Results for crystals of three elements: minimum direct gaps

Using CP2K, the minimum direct gaps of 13 crystals of three elements were calculated with PBE+D3(BJ). The results are tabulated below. The crystal structures had been relaxed beforehand with PBEsol. No calculation is involved in the mean atomic mass, which is fixed by the formula.

| crystal | structure | minimum direct gap (eV) | mean atomic mass (u) |
|---|---|---|---|
| Cs2SiSe3 | C2/m | 2.20 | 88.5 |
| GaIn3P4 | P3m1 | 0.51 | 67.3 |
| K2HgO2 | I4/mmm | 2.26 | 62.2 |
| Cd2SnO4 | Pbam | 0.52 | 58.2 |
| Rb4HCl3 | P4/mmm | 3.65 | 56.2 |
| NaInO2 | R-3m | 2.17 | 42.5 |
| Al2AsP | Cc | 1.47 | 40.0 |
| Al2AsP | Cm | 1.75 | 40.0 |
| SnSiO4 | C2 | 3.18 | 35.1 |
| MgZnO2 | Amm2 | 3.05 | 30.4 |
| SiGeO4 | P2_1/c | 2.85 | 27.5 |
| Na2Si2O5 | I4_1/a | 4.17 | 20.2 |
| MgSiO3 | R-3 | 6.14 | 20.1 |

In general, the mean atomic mass is lower where the minimum direct gap is larger. One exception is given by K2HgO2 and Al2AsP (Cc), with values of minimum direct gap of 2.26 eV and 1.47 eV and values of mean atomic mass of 62.2 u and 40.0 u. Here the crystal with the larger minimum direct gap, K2HgO2, has the higher mean atomic mass. Although the minimum direct gap is almost equal for Cs2SiSe3 (2.20 eV) and NaInO2 (2.17 eV), the mean atomic mass differs clearly, at 88.5 u against 42.5 u.